Crystals that contain oxygen and their birefringence, bulk modulus and Poisson's ratio

Below you will find 6 crystals that contain oxygen. Their birefringence, bulk modulus and Poisson's ratio were computed with PBEsol in VASP 6.6.1.

| crystal | birefringence, extraordinary less ordinary index | bulk modulus (GPa) | Poisson's ratio |
|---|---|---|---|
| CaCrO4 (I4_1/amd) | 0.1172 | 77.56 | 0.331 |
| YV2InO8 (I-4) | -0.1204 | 157.03 | 0.357 |
| Sr2ZrPdO6 (Fm-3m) | 0.0000 | 172.79 | 0.275 |
| BeO (wurtzite) | 0.0198 | 217.17 | 0.213 |
| TiO2 (rutile) | 0.2541 | 227.26 | 0.291 |
| MgP2O6 (P4_2/mnm) | 0.0474 | 242.31 | 0.256 |

On the whole, a higher Poisson's ratio goes with a lower bulk modulus in this table. Expect some exceptions. The tendency does not hold for YV2InO8 and CaCrO4. The Poisson's ratio of YV2InO8 is 0.357 and that of CaCrO4 is 0.331, but the bulk modulus of YV2InO8 (157.03 GPa) is higher than that of CaCrO4 (77.56 GPa). Among these crystals, MgP2O6 has the highest bulk modulus (242.31 GPa) and CaCrO4 the lowest (77.56 GPa).